**Computed effective hole mass, mean nearest-neighbour distance, effective electron mass and reflectance at 589 nm in crystals that contain copper**

This table holds the effective hole mass, mean nearest-neighbour distance, effective electron mass and reflectance at 589 nm of 10 crystals that contain copper. All values were computed in VASP at the PBEsol level.

| crystal | structure | hole mass (mₑ) | mean nearest-neighbour distance (Å) | electron mass (mₑ) | reflectance at 589 nm (%) |
|---|---|---|---|---|---|
| MgCuAgSiSe4 | I-4 | 0.28 | 2.3880 | 0.11 | 29.57 |
| ZnCu2GeS4 | I-4 | 0.33 | 2.2684 | 0.13 | 27.18 |
| CuBSe2 | I-42d | 0.33 | 2.1513 | 0.42 | 35.02 |
| CuBS2 | I-42d | 0.58 | 2.0143 | 0.44 | 29.23 |
| CuSeCN | P6_3mc | 0.52 | 1.5094 | 0.47 | 21.11 |
| CuBSeS | P-4 | 0.54 | 2.0674 | 0.48 | 31.96 |
| Zr2Zn2Cu3AgSe8 | C2 | 0.79 | 2.4275 | 0.61 | 42.21 |
| CuTeCN | P6_3mc | 0.34 | 1.5669 | 0.67 | 21.55 |
| Zr2Zn2CuAg3Se8 | C2 | 0.92 | 2.4572 | 0.68 | 40.23 |
| CuCSN | P6_3mc | 0.72 | 1.4684 | 0.77 | 20.19 |

The reflectance at 589 nm is highest for Zr2Zn2Cu3AgSe8 (42.21 %) and lowest for CuCSN (20.19 %). On the whole, the reflectance at 589 nm rises with the mean nearest-neighbour distance: where the mean nearest-neighbour distance is larger, the reflectance at 589 nm tends to be higher too. Compare MgCuAgSiSe4 and CuBSe2: the mean nearest-neighbour distance is 2.3880 Å for MgCuAgSiSe4 and 2.1513 Å for CuBSe2, while the reflectance at 589 nm is 29.57 % and 35.02 %. So here the larger mean nearest-neighbour distance goes with the lower reflectance at 589 nm. A further case is ZnCu2GeS4 compared with CuBSeS. Although ZnCu2GeS4 has the larger mean nearest-neighbour distance of the two, at 2.2684 Å against 2.0674 Å, it shows the lower reflectance at 589 nm, 27.18 % against 31.96 %. The mean nearest-neighbour distance is almost equal for MgCuAgSiSe4 (2.3880 Å) and Zr2Zn2Cu3AgSe8 (2.4275 Å), but the reflectance at 589 nm is 29.57 % for the first and 42.21 % for the second.